We start with 10 crystals of three elements. Their minimum direct gaps were calculated with LDA in GPAW, and the table shows the results. Before these calculations, the structures had been relaxed with another method, PBE. The column with the mean atomic mass follows from the formula alone, not from the calculations.

```
crystal	structure	mean atomic mass (u)	minimum direct gap (eV)
CaMnSe2	I4_1/amd	63.2	1.0
KTaO3	R-3	53.6	4.5
Al6As5P	P31m	47.3	1.7
Si3GeO8	P2/m	23.7	3.2
ZrHfSe4	Pmmn	97.6	0.2
ZrTi3O8	P3m1	30.2	3.3
MgZn3S4	P-43m	43.6	2.0
ZnSO4	F-43m	26.9	4.1
ZrHfS4	Pmmn	66.3	0.6
ZnWO4	P2/c	52.2	2.8
```

Of all the crystals in the table, KTaO3 has the largest minimum direct gap, at 4.5 eV, and ZrHfSe4 the smallest minimum direct gap, at 0.2 eV. The minimum direct gap runs against the mean atomic mass here. In most pairs of crystals, the one with the higher mean atomic mass has the smaller minimum direct gap. Look at KTaO3 and Si3GeO8 to see that the rule is not strict: KTaO3 has a higher mean atomic mass (53.6 u against 23.7 u), but a larger minimum direct gap (4.5 eV against 3.2 eV). The mean minimum direct gap is 3.6 eV for the 5 crystals that contain oxygen and 1.1 eV for all other crystals in the table.